For this exercise we took 9 crystals that contain hafnium and calculated their volume per atom and effective electron mass with r2SCAN, using VASP. The results are in the table. Unlike the other columns, the mean atomic mass needed no calculation. We worked it out from the formula.

| crystal | volume per atom (Å³) | electron mass (mₑ) | mean atomic mass (u) |
|---|---|---|---|
| HfGa4Si2GeO14 (Cm) | 11.5 | 0.38 | 36.8 |
| HfC (zinc blende) | 15.8 | 0.48 | 95.3 |
| Sr2ZrHfO6 (Pmm2) | 14.1 | 0.53 | 54.1 |
| Zr2HfSiO8 (Pmmm) | 11.6 | 0.61 | 43.1 |
| HfSi2CO8 (P3) | 14.9 | 0.66 | 31.2 |
| Hf2NiPtGe2 (P-4m2) | 17.8 | 0.67 | 126.0 |
| Ba3Hf2TiO9 (P-3m1) | 13.8 | 0.77 | 64.1 |
| ZrHf2TiO8 (C222) | 13.4 | 0.97 | 52.0 |
| Hf4CoIr3Sb4 (P-43m) | 20.2 | 1.71 | 153.0 |

Of all the crystals, Hf4CoIr3Sb4 had the largest volume per atom (20.2 Å³), while HfGa4Si2GeO14 had the smallest (11.5 Å³). As a rule, a higher mean atomic mass went along with a larger volume per atom in this table. The rule was a tendency, and it had exceptions. The trend did not hold for every pair. ZrHf2TiO8 had the higher mean atomic mass (52.0 u against 31.2 u), yet its volume per atom (13.4 Å³) was smaller than that of HfSi2CO8 (14.9 Å³).